**The mean nearest-neighbour distance, net spin moment per atom and formation energy of crystals that contain tellurium from calculation**

I ran PBEsol calculations in VASP for 8 crystals that contain tellurium, and the table gives their mean nearest-neighbour distance, net spin moment per atom and formation energy.

\begin{tabular}{lrrrr}
\hline
crystal & structure & mean nearest-neighbour distance (Å) & net moment per atom (μB) & formation energy (eV/atom) \\
\hline
CrCuTe2 & P-4m2 & 2.554 & 0.8 & 0.122 \\
Eu2TeSe & P4/mmm & 3.092 & 3.5 & -1.851 \\
Cr3Ag2TeSe5S & P31m & 2.422 & 0.1 & -0.319 \\
CoPb2TeO6 & Fm-3m & 2.129 & 0.3 & -1.078 \\
Tl2Fe2Ni2TeS3 & C2 & 2.424 & 0.4 & -0.328 \\
MnCrTe2 & P-3m1 & 2.761 & 1.8 & 0.009 \\
CrGeTe2 & Pnnm & 2.835 & 1.0 & 0.054 \\
TiFeTe4 & P2/m & 2.610 & 0.1 & -0.361 \\
\hline
\end{tabular}

Where the net spin moment per atom is larger, the mean nearest-neighbour distance is mostly larger too. Tl2Fe2Ni2TeS3 does not follow this: its net spin moment per atom is larger than that of TiFeTe4 (0.4 μB against 0.1 μB), yet its mean nearest-neighbour distance is smaller (2.424 Å against 2.610 Å).